Calculations with PET-OMAD-S in UPET were carried out for 11 crystals of space group R-3m. The table gives the resulting elastic constant C11, density and mean nearest-neighbour distance. Unlike the other columns, the mean atomic mass is derived from the formula alone and was not calculated.

```
crystal     C11 (GPa)  density (g/cm³)  mean atomic mass (u)  mean nearest-neighbour distance (Å)
Lu4Ag2AuPt        146             13.0                 163.5                               2.9696
GaInSb2            77              7.0                 107.0                               2.8908
Hf2W3N5           372             15.4                  97.9                               2.1751
CuAg              201             10.0                  85.7                               2.6845
YTaS2             141              7.9                  83.5                               2.5631
LiYSe2             92              4.7                  63.4                               2.8023
Hf2Ti2C3N         466              9.6                  62.8                               2.2056
SrSi2             109              3.3                  47.9                               2.6951
NaInO2            216              5.7                  42.5                               2.2671
Zr2Ti4NbN7        435              6.6                  40.3                               2.1526
Al4SiC2           175              2.7                  22.9                               2.0433
```

No crystal in the table exceeds the elastic constant C11 of Hf2Ti2C3N, which is 466 GPa, and none falls below that of GaInSb2, which is 77 GPa. As a rule, the crystals whose elastic constant C11 is higher are those whose mean nearest-neighbour distance is smaller. The tendency is not without exceptions. Not every pair follows the trend, however. Hf2Ti2C3N has a higher elastic constant C11 than Al4SiC2, with 466 GPa compared with 175 GPa, but its mean nearest-neighbour distance of 2.2056 Å is larger than the 2.0433 Å of Al4SiC2. Among the crystals in the table, 3 contain nitrogen. Their mean elastic constant C11 is 424 GPa, while that of the rest is 145 GPa.